The formation energy, longitudinal speed of sound, mean nearest-neighbour distance and Poisson's ratio shown here were obtained from PET-OMat-S calculations in UPET for 8 crystals that contain silicon.

\begin{tabular}{lrrrr}
\hline
crystal & formation energy (eV/atom) & longitudinal speed of sound (km/s) & mean nearest-neighbour distance (Å) & Poisson's ratio \\
\hline
Si4SnC5 (P3m1) & 0.0583 & 9.54 & 1.91 & 0.17 \\
ZrNiSi4 (R-3m) & -0.3950 & 6.70 & 2.40 & 0.28 \\
Si2Ge3Sn (I-4m2) & 0.0698 & 5.00 & 2.48 & 0.23 \\
NiPtIr2Si4 (Amm2) & -0.5304 & 5.05 & 2.41 & 0.34 \\
CoPtSi4 (P4/mmm) & -0.4611 & 5.50 & 2.36 & 0.36 \\
Pt2SiGe (P2\_1/m) & -0.5684 & 4.18 & 2.46 & 0.35 \\
HgRu2Si (P4/mmm) & -0.0702 & 4.68 & 2.61 & 0.33 \\
HfTaSi (P3\_212) & -0.3050 & 4.56 & 2.82 & 0.29 \\
\hline
\end{tabular}

I found that a higher Poisson's ratio usually went together with a lower formation energy. HgRu2Si and ZrNiSi4 went against this. With 0.33, HgRu2Si had a higher Poisson's ratio than ZrNiSi4, which had 0.28. Even so, the formation energy of HgRu2Si, -0.0702 eV/atom, was higher than that of ZrNiSi4, -0.3950 eV/atom. At the top end, the formation energy of Si2Ge3Sn was 0.0698 eV/atom. At the bottom end was Pt2SiGe, with a formation energy of -0.5684 eV/atom. Averaged over the 3 crystals that contain platinum, the formation energy was -0.5200 eV/atom. For the other crystals it was -0.1284 eV/atom.